## Calculated volume per atom and density for crystals of space group R-3m

The workflow computed volume per atom and density for 9 crystals of space group R-3m. It used LDA as the method and CP2K as the program. The results are collected in the following table. Unlike the other values, the mean atomic mass requires no calculation. The formula determines it.

<table>
<tr><th>crystal</th><th>mean atomic mass (u)</th><th>volume per atom (Å³)</th><th>density (g/cm³)</th></tr>
<tr><td>Ni3Pb2</td><td>118</td><td>15.6</td><td>12.59</td></tr>
<tr><td>Bi2TeSe2</td><td>141</td><td>29.0</td><td>8.04</td></tr>
<tr><td>In2PN</td><td>69</td><td>16.1</td><td>7.07</td></tr>
<tr><td>CdPbI4</td><td>138</td><td>36.5</td><td>6.27</td></tr>
<tr><td>YTlS2</td><td>89</td><td>24.2</td><td>6.12</td></tr>
<tr><td>Sc2Te2Se</td><td>85</td><td>25.4</td><td>5.55</td></tr>
<tr><td>Mg4CdTe4Se</td><td>80</td><td>24.9</td><td>5.32</td></tr>
<tr><td>YSc2Al2N5</td><td>30</td><td>10.4</td><td>4.85</td></tr>
<tr><td>K2Sn2O3</td><td>52</td><td>20.0</td><td>4.32</td></tr>
</table>

As a rule, the volume per atom is larger in crystals whose mean atomic mass is higher. Ni3Pb2 and Mg4CdTe4Se are an example of an exception. Although the mean atomic mass of Ni3Pb2 is higher, at 118 u against 80 u, its volume per atom is smaller, at 15.6 Å³ against 24.9 Å³. Of all crystals in the table, CdPbI4 has the largest volume per atom, with 36.5 Å³. YSc2Al2N5 has the smallest, with 10.4 Å³.